## Films with (11-20) faces: band gap, electron affinity and ionisation energy

The table lists band gap, electron affinity and ionisation energy for 15 films with (11-20) faces. We compute every value with PBE, running GPAW.

| crystal | crystal structure | film | band gap (eV) | electron affinity (eV) | ionisation energy (eV) |
|---|---|---|---|---|---|
| CsRbI2(11-20) | R-3m | 8.1 Å | 3.187 | 1.8 | 5.013 |
| Si2Sn(11-20) | P-3m1 | 4.1 Å, H-capped | 1.986 | 3.1 | 5.096 |
| ZnTe(11-20) | wurtzite | 6.5 Å | 2.057 | 3.4 | 5.489 |
| InAlSb2(11-20) | R3m | 4.5 Å | 1.219 | 3.8 | 4.985 |
| AlCuNCl(11-20) | P3m1 | 6.5 Å | 1.457 | 3.8 | 5.241 |
| ScAgS2(11-20) | R3m | 3.8 Å | 1.986 | 3.9 | 5.859 |
| AlInSbAs(11-20) | R3m | 8.7 Å | 0.919 | 4.0 | 4.903 |
| SnGeSiC(11-20) | R3m | 3.8 Å | 0.833 | 4.0 | 4.851 |
| CdZnS2(11-20) | P3m1 | 8.0 Å | 2.121 | 4.1 | 6.190 |
| MnCdTe2(11-20) | R3m | 4.6 Å | 0.672 | 4.1 | 4.763 |
| GaAlP2(11-20) | R3m | 7.8 Å | 1.401 | 4.1 | 5.516 |
| GeSnTeSe(11-20) | R3m | 6.3 Å | 0.537 | 4.2 | 4.713 |
| Ga2InBiAs2(11-20) | P3m1 | 6.4 Å | 0.325 | 4.4 | 4.714 |
| InCuSeS(11-20) | R3m | 8.0 Å | 0.372 | 4.4 | 4.801 |
| Zn2CdO3(11-20) | P3m1 | 8.4 Å | 0.881 | 4.9 | 5.754 |

The electron affinity runs from 1.8 eV for CsRbI2(11-20) up to 4.9 eV for Zn2CdO3(11-20). When the band gap goes up, the electron affinity mostly goes down.

Not every pair follows it. CdZnS2(11-20) has a band gap of 2.121 eV and InAlSb2(11-20) one of 1.219 eV, but the electron affinity of CdZnS2(11-20) is 4.1 eV, which is larger than the 3.8 eV of InAlSb2(11-20). We get a mean electron affinity of 4.4 eV for the 3 crystals that contain cadmium and 3.7 eV for all the others.